## Niobium-doped crystals, change in volume per atom, distance to the site's neighbours and density of states near the Fermi level

For each of 9 niobium-doped crystals, the table gives change in volume per atom, distance to the site's neighbours and density of states near the Fermi level. These are PBEsol results obtained with the unnamed code.

| crystal | crystal structure | defect | change in volume (%) | mean distance to neighbours (Å) | DOS within 0.4 eV of the Fermi level (states/eV per atom) |
|---|---|---|---|---|---|
| V3Ni | Pm-3n | Nb-doped, cell of 32 atoms | 1.31 | 2.7288 | 1.320 |
| RuMo | WC type | Nb-doped, cell of 36 atoms | 0.40 | 2.7532 | 0.958 |
| ZrMo2 | I4_1/amd | Nb-doped, −0.8% biaxial strain in the (001) plane, cell of 24 atoms | -0.47 | 3.1323 | 0.633 |
| Ti3MoSi4 | Pmmm | Nb-doped, −1.5% biaxial strain in the (010) plane, cell of 32 atoms | 0.27 | 2.7578 | 0.598 |
| TiAl3 | Cu3Au type | Nb-doped, cell of 32 atoms | 0.19 | 2.8087 | 0.562 |
| SrCaZr2Al8 | R3m | Nb-doped, cell of 48 atoms | -0.68 | 3.1526 | 0.471 |
| TaWMo | I4mm | Nb-doped, cell of 27 atoms | 0.02 | 2.9505 | 0.457 |
| VWN2 | Pmm2 | Nb-doped, cell of 32 atoms | 1.59 | 2.1538 | 0.438 |
| TiTaSi2Ge2 | C2 | Nb-doped, cell of 36 atoms | 0.05 | 2.8817 | 0.308 |

The density of states near the Fermi level of Nb-doped V3Ni, 1.320 states/eV per atom, is the highest in the table. That of Nb-doped TiTaSi2Ge2, 0.308 states/eV per atom, is the lowest. For these crystals, distance to the site's neighbours and density of states near the Fermi level are not related in any evident way. The distance to the site's neighbours of Nb-doped V3Ni (2.7288 Å) is close to that of Nb-doped Ti3MoSi4 (2.7578 Å). Their densities of states near the Fermi level differ clearly: 1.320 states/eV per atom against 0.598 states/eV per atom.